**Crystals that contain gold: Debye temperature and volume per atom**

The table lists the Debye temperature and volume per atom of 11 crystals that contain gold, calculated with MACE-MPA-0 in MACE 0.3.16.

```
crystal       structure  elastic Debye temperature (K)  volume per atom (Å³)
AlAuO2             R-3m                         412.50                  11.5
Ni2Au              Immm                         279.05                  13.3
GdAuSn     half-Heusler                         213.81                  26.1
LuAu          CsCl type                         211.80                  22.0
Th2AlAu3          P-6m2                         190.87                  23.1
In2Ni3Au2            Cm                         186.49                  17.1
MgScAu6           P-3m1                         184.61                  18.2
LaAuS2             Pnnm                         172.15                  25.8
AuSnAs               C2                         142.60                  26.4
In4Au              Ccce                         103.40                  25.7
AuPdBi8            C222                          97.46                  29.6
```

- Of all entries, AuPdBi8 has the largest volume per atom, at 29.6 Å³, and AlAuO2 the smallest, at 11.5 Å³.
- The Debye temperature and the volume per atom largely run in opposite directions: the larger the volume per atom, the lower the Debye temperature in most cases.
- One deviation is found for GdAuSn and MgScAu6. The volume per atom is 26.1 Å³ for GdAuSn and 18.2 Å³ for MgScAu6, while the Debye temperature is 213.81 K and 184.61 K, so the Debye temperature of GdAuSn is higher despite its larger volume per atom.
- A further exception is found for LuAu and In2Ni3Au2: the volume per atom of LuAu is larger (22.0 Å³ against 17.1 Å³), yet its Debye temperature is higher (211.80 K against 186.49 K).